Calculated gap between filled and empty levels, outward shift of the neighbours and maximum shift of a host atom of oxygen vacancies

The following table gives calculated gap between filled and empty levels, outward shift of the neighbours and maximum shift of a host atom for 9 oxygen vacancies. The calculations used PBE as implemented in VASP.

| crystal | crystal structure | defect | gap between filled and empty levels (eV) | mean outward shift of neighbours (Å) | max. shift of a host atom (Å) |
|---|---|---|---|---|---|
| Mg2Cd3O5 | C2/m | O vacancy (next to 2 Cd and 4 Mg), cell of 29 atoms | 1.1 | −0.1 | 0.72 |
| SiO2 | P3_121 | O vacancy, cell of 26 atoms | 5.5 | −0.3 | 0.67 |
| WMoO6 | P4mm | O vacancy (next to 1 W), −1.5% biaxial strain in the (001) plane, cell of 31 atoms | 0.0 | 0.6 | 0.60 |
| GeSnO4 | I-4m2 | O vacancy (next to 1 Ge and 2 Sn), cell of 29 atoms | 1.3 | −0.2 | 0.40 |
| GeO2 | P4_32_12 | O vacancy, cell of 23 atoms | 3.4 | −0.3 | 0.39 |
| Mg3Zn5O8 | Imm2 | O vacancy (site 4 of 4), cell of 31 atoms | 1.7 | −0.1 | 0.31 |
| Al2O3 | C2/m | O vacancy (site 3 of 3), cell of 29 atoms | 3.4 | 0.0 | 0.20 |
| Mg3Zn2O5 | C2/m | O vacancy (next to 2 Mg and 4 Zn), cell of 29 atoms | 1.9 | −0.1 | 0.15 |
| Ta3NbO10 | Pm | O vacancy (site 8 of 10), cell of 27 atoms | 0.3 | 0.0 | 0.13 |

In most pairs of crystals, the one whose gap between filled and empty levels is larger has the smaller outward shift of the neighbours. Take the O vacancy in Al2O3 and the O vacancy in GeSnO4. The gap between filled and empty levels of the O vacancy in Al2O3 is larger, 3.4 eV against 1.3 eV, but its outward shift of the neighbours, 0.0 Å, is larger than that of the O vacancy in GeSnO4, −0.2 Å.